Please find below the band gap and formation energy of 7 crystals that contain indium, which I calculated with PBEsol in Quantum ESPRESSO. I should add that the mean atomic mass comes from the formula, not from the calculations.

| crystal | mean atomic mass (u) | band gap (eV) | formation energy (eV/atom) |
|---|---|---|---|
| Ga3In3Sb5P (Pm) | 99.45 | 0.00 | -0.10 |
| GaIn3SbAs3 (Pm) | 95.09 | 0.00 | -0.15 |
| Al2InSbAs2 (P3m1) | 73.40 | 0.27 | -0.24 |
| YScAlInN4 (Pm) | 41.46 | 0.97 | -1.17 |
| YSc3InN5 (Cm) | 40.86 | 0.68 | -1.57 |
| Sc2AlInN4 (Cmmm) | 35.97 | 0.86 | -1.25 |
| Sc2AlInN4 (Pmm2) | 35.97 | 1.20 | -1.24 |

The mean band gap is 0.09 eV for the 3 crystals that contain antimony, against 0.93 eV for the rest. Crystals with a larger band gap tend, on the whole, to have a lower mean atomic mass. For YScAlInN4 and YSc3InN5 the tendency is reversed. The band gap is 0.97 eV for YScAlInN4 and 0.68 eV for YSc3InN5, while the mean atomic mass is 41.46 u and 40.86 u, so that the mean atomic mass of YScAlInN4 is higher despite its larger band gap.